Entropy at 298 K and elastic constant C33 in a set of crystals of three elements

Here I have collected entropy at 298 K and elastic constant C33 for 9 crystals of three elements. All values were calculated with PET-OMAD-S, using UPET.

```
crystal,entropy at 298 K (J/(K·mol of atoms)),C33 (GPa)
GaInSb2 (P-4m2),42.09,64.5
NaAgCl2 (P4/mmm),42.08,72.5
Al2CdTe4 (I-4),40.59,47.6
MgZn2Se3 (P3m1),35.78,99.9
NaTiS2 (R-3m),27.89,103.1
AlCuS2 (I-42d),27.15,114.9
Al2AsP (R3m),24.59,141.9
YScN2 (R3m),19.34,201.7
ScAlN2 (P-4m2),13.86,225.5
```

GaInSb2 has the highest entropy at 298 K here, at 42.09 J/(K·mol of atoms), and ScAlN2 the lowest, at 13.86 J/(K·mol of atoms). There is a tendency for the entropy at 298 K to go down as the elastic constant C33 goes up, with some exceptions. For GaInSb2 and Al2CdTe4 the order is different: GaInSb2 has the higher elastic constant C33 (64.5 GPa versus 47.6 GPa), while its entropy at 298 K (42.09 J/(K·mol of atoms)) is higher than that of Al2CdTe4 (40.59 J/(K·mol of atoms)).